Crystals with the fluorite structure: elastic constant C11, formation energy, lattice parameter a and bulk modulus

Below are elastic constant C11, formation energy, lattice parameter a and bulk modulus of 8 crystals with the fluorite structure. None of the values is measured. They were computed in SevenNet 0.13.0 with SevenNet-0.

| crystal | C11 (GPa) | formation energy (eV/atom) | a (Å) | bulk modulus (GPa) |
|---|---|---|---|---|
| ZrO2 | 445.28 | -3.310 | 5.149 | 226 |
| BaF2 | 97.13 | -3.880 | 6.274 | 62 |
| AuBi2 | 83.32 | -0.059 | 7.071 | 66 |
| CoRh2 | 203.59 | 0.428 | 5.631 | 151 |
| CdF2 | 146.55 | -2.157 | 5.483 | 88 |
| CoSi2 | 160.44 | -0.478 | 5.363 | 152 |
| CoGe2 | 126.78 | -0.172 | 5.674 | 118 |
| SrCl2 | 70.80 | -2.579 | 7.051 | 37 |

Sorting by elastic constant C11 roughly sorts by bulk modulus too. The crystals with a higher elastic constant C11 mostly show a higher bulk modulus. Compare BaF2 with AuBi2. The elastic constant C11 of BaF2 is higher, at 97.13 GPa against 83.32 GPa. The bulk modulus of BaF2 is lower, at 62 GPa against 66 GPa. This breaks the trend. The highest bulk modulus belongs to ZrO2, at 226 GPa. The lowest belongs to SrCl2, at 37 GPa.